Calculations with LDA in SIESTA gave the effective hole mass and band gap of 12 crystals of space group Cm, which are listed in the table. The crystal structures had been relaxed with PBEsol before these calculations. The mean atomic mass column followed directly from each formula and was not calculated.

```
crystal      hole mass (mₑ)  mean atomic mass (u)  band gap (eV)
Al2GaInSb4            0.075                    91            0.4
YSc3Si6N8O6           1.625                    25            2.4
Al3Ga2As3P2           0.218                    51            1.4
Mg5ZnO6               2.453                    24            2.7
Mg5CdO6               2.721                    27            2.1
AlGaInN3              0.455                    42            1.5
Si9Ge                 0.204                    33            0.5
GaAlN2                0.598                    31            3.1
Si7Ge5                0.158                    47            0.4
Al4GaAs2P3            0.349                    42            1.2
Hf2Si3GeN8            0.908                    45            1.8
AlGa2InO6             2.788                    38            2.1
```

- A larger effective hole mass tended to go with a larger band gap.
- Mg5CdO6 (effective hole mass 2.721 mₑ, band gap 2.1 eV) and GaAlN2 (effective hole mass 0.598 mₑ, band gap 3.1 eV) did not fit: the crystal with the larger effective hole mass had the smaller band gap.
- Likewise, AlGa2InO6 showed the larger effective hole mass (2.788 mₑ, compared with 2.453 mₑ for Mg5ZnO6), while its band gap was smaller (2.1 eV, compared with 2.7 eV).
- Averaged over the 4 crystals that contain oxygen, the band gap was 2.3 eV, against 1.3 eV for the rest.